The table gives calculated band gap, density and effective electron mass for 16 crystals of space group C2/c. The calculations were done in VASP 6.6.1 at the r2SCAN level. Whether all of these crystals can be made is not something these calculations answer, and a few exist only on paper.

```
crystal	band gap (eV)	density (g/cm³)	electron mass (mₑ)
CaSi2O5	5.8	3.63	0.460
NaAlSi2O6	6.4	3.34	0.439
Na2PbO2	2.2	4.95	0.703
CsLuC2O6	5.0	4.67	1.057
Cu2PbO2	0.9	8.07	0.413
YGa2N3	2.1	6.56	0.188
Li2PbO2	2.8	5.89	0.659
Sc3InN4	1.4	5.39	0.432
VPO5	1.5	3.44	0.993
CO2	7.7	3.17	0.971
NaMgBO3	4.7	2.99	0.470
YSc2In2N5	1.9	6.30	0.714
VAg3O4	1.1	6.30	1.397
KFeSe2	1.1	3.75	3.128
Al4CdO7	3.8	3.77	0.420
YIn2N3	1.3	7.47	0.155
```

Most of the time, the crystals whose band gap is larger are the ones whose density is lower. This does not hold for YGa2N3 and KFeSe2, though: the band gap of YGa2N3 is larger (2.1 eV compared with 1.1 eV), yet its density is higher than that of KFeSe2 (6.56 g/cm³ compared with 3.75 g/cm³). The 3 crystals that contain yttrium have a mean density of 6.78 g/cm³, compared with 4.57 g/cm³ for the others.